Using non-SCC DFTB in DFTB+, we calculated the density and volume per atom of 13 crystals that contain oxygen, and the results are listed below. Mean atomic mass needs no calculation of the crystal. It is fixed by the formula.

\begin{tabular}{lrrrr}
\hline
crystal & structure & density (g/cm³) & mean atomic mass (u) & volume per atom (Å³) \\
\hline
SiO2 & R32 & 2.199 & 20 & 15.1 \\
SiO2 & Pccn & 2.548 & 20 & 13.1 \\
SiO2 & P4\_2/mnm & 4.446 & 20 & 7.5 \\
SiO2 & P6\_222 & 2.555 & 20 & 13.0 \\
SiO2 & Imma & 1.861 & 20 & 17.9 \\
SiO2 & P4\_32\_12 & 2.460 & 20 & 13.5 \\
SiO2 & fluorite & 4.454 & 20 & 7.5 \\
SiO2 & P6\_522 & 1.930 & 20 & 17.2 \\
SiO2 & P6\_3/mmc & 2.051 & 20 & 16.2 \\
SiO2 & Cc & 2.325 & 20 & 14.3 \\
SiO2 & P4\_12\_12 & 2.460 & 20 & 13.5 \\
SiO2 & Pa-3 & 4.760 & 20 & 7.0 \\
SiO2 & C222\_1 & 2.392 & 20 & 13.9 \\
\hline
\end{tabular}

On the whole, density and volume per atom pull in opposite directions here: where the density is higher, the volume per atom is usually smaller. Density is the mean atomic mass divided by the volume per atom. With mass in u and volume in Å³, multiplying by 1.6605 gives g/cm³. The table spans volume per atom values from 7.0 Å³ for SiO2 (Pa-3) up to 17.9 Å³ for SiO2 (Imma).